Here we have 13 crystals of space group R3m that contain carbon, and the table gives their minimum direct gap and formation energy as we calculate them with PBE in the unnamed plane-wave code. Unlike the other columns, the mean atomic mass follows from the formula rather than from the calculations.

```
crystal  mean atomic mass (u)  minimum direct gap (eV)  formation energy (eV/atom)
SiC3                       16                      3.1                      0.4176
Al2CS                      25                      1.8                     −0.4797
Si6GeC7                    23                      3.1                     −0.1694
Si7SnC8                    26                      2.1                     −0.0621
Si6PbC7                    33                      0.8                      0.1137
Si6SnC7                    27                      2.4                     −0.0326
Si7GeC8                    23                      2.8                     −0.1819
TiZnSeC                    51                      1.0                     −0.0243
ZrSi6C7                    25                      1.0                     −0.1624
HfSi4C5                    35                      1.3                     −0.1444
HfSi7C8                    29                      1.1                     −0.1822
Sc2CO                      29                      1.1                     −1.5741
TiZnCS                     39                      1.1                     −0.1537
```

Of all these crystals, Sc2CO shows the lowest formation energy at −1.5741 eV/atom, while SiC3 reaches 0.4176 eV/atom, the highest formation energy here. Sorting by formation energy doesn't sort the crystals by mean atomic mass in any clear way.